Calculated longitudinal speed of sound and density for crystals that contain oxygen

Listed here are 11 crystals that contain oxygen together with their longitudinal speed of sound and density. The values come from r2SCAN calculations run in the unnamed plane-wave code.

| crystal | structure | longitudinal speed of sound (km/s) | density (g/cm³) |
|---|---|---|---|
| Ce3ZrO8 | Pm-3m | 6.770 | 6.929 |
| CdO | zinc blende | 4.440 | 6.538 |
| CeZr3O8 | Pm-3m | 7.611 | 6.483 |
| ZnO | P4_2/mnm | 5.791 | 5.474 |
| Sn2CO6 | C2 | 3.188 | 5.327 |
| MgCo2O4 | spinel | 7.937 | 5.189 |
| Li2NbSbO6 | R-3 | 7.651 | 5.145 |
| MoO3 | ReO3 type | 9.492 | 4.392 |
| TiO2 | C2/m | 8.833 | 3.717 |
| AlBO3 | R-3c | 10.940 | 3.601 |
| Ca3MgO4 | P4/mmm | 8.392 | 3.374 |

- As a rule, the longitudinal speed of sound is lower where the density is higher, though the trend is not strict.
- Compare Ce3ZrO8 with Sn2CO6: the density is 6.929 g/cm³ for Ce3ZrO8 and 5.327 g/cm³ for Sn2CO6, so Ce3ZrO8 has the higher density. Its longitudinal speed of sound, however, is higher, 6.770 km/s against 3.188 km/s.
- A further case is MoO3 compared with Ca3MgO4. Although MoO3 has the higher density (4.392 g/cm³ versus 3.374 g/cm³), its longitudinal speed of sound is higher, at 9.492 km/s versus 8.392 km/s.
- Compare CdO (density 6.538 g/cm³, longitudinal speed of sound 4.440 km/s) with CeZr3O8 (density 6.483 g/cm³, longitudinal speed of sound 7.611 km/s): the first property is nearly equal, the second is not.